This memo reports density and effective electron mass for 14 crystals that contain oxygen. All values come from PBEsol calculations in Quantum ESPRESSO.

| crystal | structure | density (g/cm³) | electron mass (mₑ) |
|---|---|---|---|
| Nb2SbAsO8 | P1 | 5.45 | 1.405 |
| TlTcO4 | I4_1/a | 5.81 | 1.156 |
| AlGaCu2O4 | P-3m1 | 5.75 | 0.543 |
| NaCaBO3 | C2/c | 2.75 | 0.522 |
| BaCaHf2O6 | Amm2 | 7.54 | 0.626 |
| K2Na2Br2O | I4/mmm | 2.59 | 0.363 |
| YAl2InO6 | R32 | 5.87 | 0.346 |
| ScAlIn2O6 | R3 | 5.91 | 0.331 |
| Zr3HfO8 | I-42m | 7.27 | 0.789 |
| Li2ZrTeO6 | R3 | 5.08 | 0.798 |
| LaTiAlGeO6 | F-43m | 5.78 | 0.426 |
| ScTaO4 | P-1 | 7.45 | 1.458 |
| ZrTiO4 | Pnc2 | 5.01 | 2.587 |
| YTaSiGeO8 | I-4m2 | 6.06 | 1.643 |

The density ranges from 2.59 g/cm³ for K2Na2Br2O up to 7.54 g/cm³ for BaCaHf2O6. In this set the density does not follow the effective electron mass in any clear way. Zr3HfO8 and Li2ZrTeO6 agree closely in effective electron mass at 0.789 mₑ and 0.798 mₑ, but their densities of 7.27 g/cm³ and 5.08 g/cm³ are clearly apart.

These calculations do not establish that every crystal here can be made. Some exist only on paper.